Calculated minimum direct gap, ionisation energy and electron affinity for films that contain oxygen

For 10 films that contain oxygen, the table gives the minimum direct gap, ionisation energy and electron affinity as calculated with HSE06 in VASP 6.6.1. The calculations start from crystal structures that PBE has already relaxed.

| crystal | crystal structure | film | minimum direct gap (eV) | ionisation energy (eV) | electron affinity (eV) |
|---|---|---|---|---|---|
| AlHO2(110) | Pnma | 4.1 Å | 5.64 | 7.830 | 2.21 |
| LaLuO3(11-20) | P3m1 | 5.6 Å | 3.72 | 4.832 | 1.30 |
| SrSb2O6(11-20) | P-31m | 5.4 Å | 3.86 | 7.809 | 3.95 |
| Ba2TiO4(001) | I4/mmm | 6.7 Å | 3.22 | 4.192 | 1.01 |
| ZrO2(100) | P4_2/nmc | 12.7 Å | 4.94 | 6.568 | 1.68 |
| GeSnO4(001) | P2/c | 5.1 Å | 4.36 | 9.801 | 5.50 |
| Bi2SeO2(100) | I4/mmm | 7.9 Å | 2.27 | 5.431 | 3.23 |
| Na6HgPb2O6(110) | – | 7 Å, Pb at the surface | 2.35 | 5.142 | 2.80 |
| PbAs2O6(11-20) | P-31m | 7.5 Å | 4.37 | 8.336 | 3.96 |
| Mg3ZnO4(110) | P4/mmm | 8.5 Å | 4.29 | 6.000 | 2.09 |

On the whole, the crystals with the higher ionisation energy also have the larger electron affinity. The tendency fails for ZrO2(100) against Na6HgPb2O6(110): the ionisation energy of ZrO2(100) is higher (6.568 eV versus 5.142 eV), and still its electron affinity is smaller (1.68 eV versus 2.80 eV). The electron affinity ranges from 1.01 eV for Ba2TiO4(001) to 5.50 eV for GeSnO4(001).